The table below lists surface energy and mean nearest-neighbour distance for 10 films with (001) faces that contain oxygen. All values were calculated at the PET-OMAD-S level with UPET 0.3.1.

```
crystal       crystal structure    film  surface energy (J/m²)  mean nearest-neighbour distance (Å)
ZrGeO4(001)              I4_1/a  10.7 Å                  1.066                                1.834
WO2(001)               P4_2/mnm   5.4 Å                  1.533                                1.911
Li2CO3(001)                C2/c   8.7 Å                  0.203                                1.482
Ba2RuO4(001)             I4/mmm  20.0 Å                  0.438                                2.205
MgWO4(001)                 P2/c   5.0 Å                  0.922                                1.808
Ba2IrO4(001)             I4/mmm  19.6 Å                  0.444                                2.206
NbO2(001)                  C2/m  18.9 Å                  0.885                                1.923
MgO(001)              rock salt  10.5 Å                  0.969                                2.103
SiGeO4(001)              P2_1/c   7.1 Å                  1.771                                1.704
ScTaO4(001)                P2/c   7.7 Å                  1.511                                1.923
```

The surface energy ranges from 0.203 J/m² for Li2CO3(001) to 1.771 J/m² for SiGeO4(001). Sorting the crystals by surface energy gives no systematic ordering of the mean nearest-neighbour distance.